Here we have 7 single layers, and the table gives their ionisation energy and maximum atomic spin moment as we calculate them with PBEsol in SIESTA.

```
crystal   ionisation energy (eV)  max. spin moment of an atom (μB)
FeCl3                        6.9                               3.9
CrSnTe3                      4.9                               3.4
CrCl3                        6.4                               2.9
AlFeP2S6                     4.4                               2.8
NiCl2                        6.4                               1.4
NiI2                         5.1                               1.2
CuF2                         7.8                               0.7
```

Sorting by maximum atomic spin moment doesn't sort the crystals by ionisation energy in any clear way. FeCl3 has the largest maximum atomic spin moment in the table, 3.9 μB, and CuF2 has the smallest, 0.7 μB.